# Table of formation energy, band gap, mean nearest-neighbour distance and density for crystals that contain oxygen

We calculated the formation energy, band gap, mean nearest-neighbour distance and density of 15 crystals that contain oxygen with revPBE in GPAW 26.7.0, and the table summarizes the results.

```
crystal          formation energy (eV/atom)  band gap (eV)  mean nearest-neighbour distance (Å)  density (g/cm³)
ZnCd3O4 (P-43m)                       -0.99           0.00                                2.109              6.1
NaAgO (P4/mmm)                        -0.65           0.00                                2.215              4.8
In2O3 (C2/m)                          -1.34           0.79                                2.112              6.6
HfGeO4 (P-4m2)                        -2.10           0.86                                1.969              7.8
ZrSiO4 (Cmmm)                         -2.61           1.52                                1.881              4.7
Ga2O3 (C2/m)                          -1.65           1.62                                1.926              5.4
MgZnO2 (R3m)                          -1.89           1.65                                2.007              4.0
HfCd2SiO6 (Cm)                        -1.86           1.84                                1.983              7.5
GeO2 (P6_222)                         -1.39           2.76                                1.773              3.3
KNbO3 (R3m)                           -2.39           2.80                                2.059              4.3
Li2TaNbO6 (R3)                        -2.49           3.52                                1.950              5.7
LiTaO3 (R3c)                          -2.54           3.63                                1.973              7.0
YAl2GaO6 (R3)                         -2.57           3.90                                1.974              4.8
LiTaO3 (C2/c)                         -2.52           4.20                                1.992              6.1
ScAlO3 (R3c)                          -3.03           4.73                                1.942              3.9
```

NaAgO has the highest formation energy in the table (-0.65 eV/atom), and ScAlO3 the lowest (-3.03 eV/atom). Crystals with a larger band gap mostly have a lower formation energy, though this is a tendency and not a strict rule. The trend does not hold for KNbO3 and ZrSiO4. The band gap is 2.80 eV for KNbO3 and 1.52 eV for ZrSiO4, while the formation energy is -2.39 eV/atom and -2.61 eV/atom respectively, so the formation energy of KNbO3 is higher. GeO2 and KNbO3 have nearly the same band gap (2.76 eV and 2.80 eV) but clearly different formation energies: -1.39 eV/atom and -2.39 eV/atom. The mean formation energy is -2.52 eV/atom for the 3 crystals that contain lithium and -1.87 eV/atom for all others.

With revPBE, calculated band gaps tend to be smaller than measured ones, so the values here should be read with that in mind. revPBE usually gives volumes slightly larger than measured, and so densities slightly too low.